**Crystals that contain tellurium: mean nearest-neighbour distance and density**

Calculations with bond-order in LAMMPS supply the mean nearest-neighbour distance and density of the 14 crystals that contain tellurium shown below. Unlike the other columns, the mean atomic mass requires no calculation, being fixed by the formula.

| crystal | mean nearest-neighbour distance (Å) | density (g/cm³) | mean atomic mass (u) |
|---|---|---|---|
| Cd4TeSe3 (Cm) | 2.6353 | 5.82 | 101.8 |
| Cd8Te5Se3 (Pm) | 2.6850 | 5.85 | 110.9 |
| Cd4Te3Se (P3m1) | 2.7294 | 5.85 | 113.9 |
| Cd4Te3Se (Cm) | 2.7112 | 5.85 | 113.9 |
| ZnCdTe2 (P3m1) | 2.6666 | 5.85 | 108.2 |
| Cd5Te4Se (I-4) | 2.7188 | 5.86 | 115.1 |
| Cd3Te2Se (Imm2) | 2.6853 | 5.86 | 111.9 |
| Zn3CdTe4 (P-43m) | 2.6447 | 5.86 | 102.4 |
| Zn3CdTe4 (P6_3mc) | 2.6397 | 5.87 | 102.4 |
| ZnCd2Te3 (I-4m2) | 2.7190 | 5.87 | 112.2 |
| ZnCdTe2 (Cm) | 2.6657 | 5.88 | 108.2 |
| ZnCdTe2 (Pmn2_1) | 2.6644 | 5.88 | 108.2 |
| ZnCd2Te3 (Cmc2_1) | 2.6856 | 5.88 | 112.2 |
| ZnCdTe2 (Pmc2_1) | 2.6648 | 5.88 | 108.2 |

The mean nearest-neighbour distance generally increases with the mean atomic mass. Where the mean atomic mass is higher, the mean nearest-neighbour distance is for the most part larger too. The tendency does not hold for Cd4Te3Se (Cm) and ZnCd2Te3 (I-4m2). With a mean atomic mass of 113.9 u, Cd4Te3Se (Cm) lies above ZnCd2Te3 (I-4m2) at 112.2 u, yet the mean nearest-neighbour distance of Cd4Te3Se (Cm) is smaller, with 2.7112 Å against 2.7190 Å. Of the crystals in the table, Cd4Te3Se (P3m1) has the largest mean nearest-neighbour distance, at 2.7294 Å, and Cd4TeSe3 the smallest, at 2.6353 Å.